I ran LDA calculations in SIESTA 5.4.2 for 13 crystals of space group P6_3mc. The table gives their lattice parameter a, density and density of states near the Fermi level.

| crystal | a (Å) | density (g/cm³) | DOS within 0.2 eV of the Fermi level (states/eV per atom) |
|---|---|---|---|
| ReTeS | 3.233 | 9.800 | 0.745 |
| AgSnN | 3.241 | 8.581 | 0.055 |
| TaSeS | 3.337 | 8.225 | 0.810 |
| RuWCN | 2.857 | 12.806 | 0.653 |
| SnTeSe | 3.984 | 6.580 | 0.588 |
| NbSeS | 3.350 | 5.687 | 0.923 |
| RuMoCN | 2.859 | 9.346 | 0.757 |
| SnTe2 | 4.183 | 6.902 | 0.515 |
| TiTaAlC | 3.027 | 8.198 | 0.326 |
| TiSeS | 3.399 | 4.487 | 0.284 |
| TaAlMoC | 3.028 | 9.805 | 0.401 |
| NbS2 | 3.301 | 4.761 | 0.559 |
| VSeS | 3.202 | 5.143 | 0.791 |

In this set, the lattice parameter a doesn't follow the density of states near the Fermi level in any clear direction. The series VSeS 0.791 states/eV per atom, NbSeS 0.923 states/eV per atom, TaSeS 0.810 states/eV per atom changes only one element, down the periodic table. The density of states near the Fermi level is not monotonic here. 3 crystals in the table contain tin. Their mean density of states near the Fermi level is 0.386 states/eV per atom, against 0.625 states/eV per atom for the others.